Below are 9 crystals that contain oxygen. For each, volume per atom, maximum zone-centre phonon frequency without LO shift, band gap and minimum optical phonon frequency were calculated with r2SCAN, using VASP.

```
crystal           volume per atom (Å³)  max. phonon at Γ, no LO shift (cm⁻¹)  band gap (eV)  min. optical phonon at Γ (cm⁻¹)
BPO4 (I-4)                       10.53                               1129.33           8.28                           237.32
HfO2 (P4_2/mnm)                  12.38                                813.19           4.53                           100.42
Ba2IrO4 (I4/mmm)                 15.44                                573.26           0.00                            95.65
BaTiO3 (Amm2)                    13.14                                529.95           2.53                           −74.21
LuYAl2O6 (P-3m1)                 11.41                                865.74           4.25                           107.74
LuTaO4 (R-3m)                    11.02                                720.42           3.10                           −55.03
LaTaO4 (P2/c)                    13.81                                794.25           4.40                           102.37
HfWH2O6 (R-3)                     9.02                               1315.31           2.50                         −1528.09
WO2 (rutile)                     11.09                                722.10           0.00                           130.30
```

Crystals with a larger volume per atom mostly have a lower maximum zone-centre phonon frequency without LO shift. Compare HfO2 and LuTaO4. For HfO2, the volume per atom is 12.38 Å³, for LuTaO4 it is 11.02 Å³. So the volume per atom of HfO2 is larger. But the maximum zone-centre phonon frequency without LO shift of HfO2, 813.19 cm⁻¹, is higher than that of LuTaO4, 720.42 cm⁻¹.

Phonon frequencies follow. By convention, imaginary frequencies appear with a negative sign. A structure with an imaginary frequency is not stable in this form.